### Table of band gaps for a set of crystals that contain selenium

For 10 crystals that contain selenium, the band gaps have been calculated with GLLB-SC, using GPAW 26.7.0. The results are collected in the table below. Before the present calculations, r2SCAN+D3(BJ) had been used to relax the crystal structures. It should be stated that the mean atomic mass follows from the formula alone and is not a calculated quantity.

```
crystal          mean atomic mass (u)  band gap (eV)
HfSeS (P2_1/m)                  96.51           1.55
GaInSe2 (R3m)                   85.62           1.09
ZrSeS (C2/m)                    67.42           1.49
MoTeSe (P6_3mc)                100.84           1.11
WMoSe4 (Pmmn)                   99.28           1.42
W2SeS3 (Pmm2)                   90.47           1.35
HgSnSe2 (R3m)                  119.31           0.73
W4Te3Se5 (Cm)                  126.08           1.39
ScAsTeSe2 (R3m)                 81.08           0.52
HgPbSe2 (R3m)                  141.43           1.06
```

The values of mean atomic mass and band gap do not appear to be related in any systematic way here. Of the crystals in the table, HfSeS has the largest band gap, at 1.55 eV, and ScAsTeSe2 the smallest, at 0.52 eV. For the 3 entries that contain sulfur, the mean band gap amounts to 1.46 eV, as against 1.05 eV for the remainder.